We calculated the volume per atom, birefringence, static permittivity and formation energy of 11 crystals of space group R-3m that contain nitrogen with r2SCAN as implemented in the unnamed code, and the table that follows reports the values obtained.

| crystal | volume per atom (Å³) | birefringence, extraordinary less ordinary index | static relative permittivity | formation energy (eV/atom) |
|---|---|---|---|---|
| MgCN2 | 10.86 | 0.5052 | 8 | −0.782 |
| Li5NCl2 | 13.53 | −0.0207 | 10 | −1.274 |
| CdCN2 | 13.21 | 0.6482 | 11 | −0.048 |
| Si5GeN8 | 8.52 | 0.0221 | 13 | −0.907 |
| Ca3LiMgB3N6 | 11.98 | −0.0334 | 15 | −1.242 |
| GaAlN2 | 8.81 | 0.0083 | 29 | −0.795 |
| ScAlN2 | 9.81 | −0.0268 | 30 | −1.735 |
| CaLiMg3B3N6 | 10.62 | 0.0950 | 40 | −1.047 |
| ScInN2 | 11.99 | −0.0722 | 40 | −1.032 |
| YScIn2N4 | 12.79 | −0.0895 | 42 | −0.976 |
| ScGaN2 | 10.37 | −0.0601 | 44 | −1.153 |

The static permittivity spans a range from 8 for MgCN2 up to 44 for ScGaN2. Crystals with a higher static permittivity tend to have a lower birefringence, although the trend is not strict. One pair that departs from this trend is CaLiMg3B3N6 and Ca3LiMgB3N6. Although the static permittivity of CaLiMg3B3N6 is higher (40 compared with 15), its birefringence of 0.0950 is higher than the -0.0334 found for Ca3LiMgB3N6. A second departure from this tendency appears for Si5GeN8 and Li5NCl2: although Si5GeN8 has the higher static permittivity (13 against 10), its birefringence of 0.0221 is higher than the -0.0207 found for Li5NCl2. If only the 4 crystals that contain scandium are considered, the average static permittivity is 39, whereas the other crystals give an average of 18. Along the series ScAlN2 30, ScGaN2 44, ScInN2 40, in which a single element is replaced by the next heavier member of its group, the static permittivity does not change in one direction throughout.